The volume per atom, formation energy and net spin moment per atom of crystals that contain tin

Calculated volume per atom, formation energy and net spin moment per atom are given for 9 crystals that contain tin. The calculations were done with PBEsol in the unnamed plane-wave code. The mean atomic mass was not calculated here. It is given by the chemical formula alone.

```
crystal              volume per atom (Å³)  mean atomic mass (u)  formation energy (eV/atom)  net moment per atom (μB)
Ru2Ge3SnO9 (P4/mmm)                  11.9                  45.5                       -0.78                       0.2
VSn2SbO6 (Pmm2)                      14.1                  50.6                       -1.44                       0.1
Mn5FeSn2 (Amm2)                      13.2                  71.0                        0.09                       1.2
MnCo2Sn (Heusler)                    12.8                  72.9                       -0.11                       1.3
Mn5CoSn6 (Immm)                      17.7                  87.2                       -0.05                       0.9
HoFe2Sn2 (I4/mmm)                    19.7                 102.8                       -0.13                       1.7
CeCuSn (P6_3/mmc)                    22.3                 107.5                       -0.44                       0.3
Co3Pt4Sn4 (P3m1)                     16.0                 130.2                       -0.18                       0.0
FePdSnPb3 (C2)                       21.6                 150.4                        0.02                       0.4
```

The volume per atom and the mean atomic mass tend to rise together. A larger volume per atom is mostly found with a higher mean atomic mass. VSn2SbO6 is an exception. Its volume per atom is larger than that of MnCo2Sn (14.1 Å³ against 12.8 Å³). Yet its mean atomic mass, 50.6 u, is lower than that of MnCo2Sn, 72.9 u.

The tendency is likewise broken by HoFe2Sn2 and Co3Pt4Sn4. For HoFe2Sn2, a volume per atom of 19.7 Å³ is obtained. For Co3Pt4Sn4, 16.0 Å³ is obtained. So HoFe2Sn2 has the larger volume per atom. Its mean atomic mass of 102.8 u is still lower than that of Co3Pt4Sn4 (130.2 u). The volume per atom ranges from 11.9 Å³ for Ru2Ge3SnO9 to 22.3 Å³ for CeCuSn.